**Point defects in crystals that contain oxygen: calculated maximum atomic spin moment and gap between filled and empty levels**

The maximum atomic spin moment and gap between filled and empty levels given below for 10 point defects in crystals that contain oxygen were obtained from HSE03 calculations performed with the unnamed plane-wave code. Prior to these calculations, the geometries were optimised with r2SCAN.

```
crystal     crystal structure                                      defect  max. spin moment of an atom (μB)  gap between filled and empty levels (eV)
CsBe2BO3F2                R32                   P-doped, cell of 36 atoms                             0.204                                      2.42
Na2LiRh3O6               C2/m         Rh-on-Na antisite, cell of 36 atoms                             1.453                                      1.75
Ba2ZrSnO6               Fm-3m                  Nb-doped, cell of 40 atoms                             0.373                                      0.00
LiCr3O8                  Pnnm                  Be-doped, cell of 48 atoms                             2.380                                      0.03
GaBO3                    R-3c                  Ge-doped, cell of 40 atoms                             0.132                                      1.15
GeSnO4                   Cmmm                   V-doped, cell of 24 atoms                             0.807                                      2.97
MgZn3Cd2O6                 Cm  Cd vacancy (site 2 of 2), cell of 35 atoms                             0.478                                      0.02
Sc2AlGaO6                  R3                Al vacancy, cell of 39 atoms                             0.582                                      1.47
Ba2LaNbO6                C2/m                La vacancy, cell of 39 atoms                             0.617                                      0.09
La2Ti2O7                Fd-3m                   V-doped, cell of 44 atoms                             0.816                                      2.53
```

The gap between filled and empty levels ranges from 0.00 eV for Nb-doped Ba2ZrSnO6 to 2.97 eV for V-doped GeSnO4. For the crystals considered here, knowing the gap between filled and empty levels gives little indication of the maximum atomic spin moment.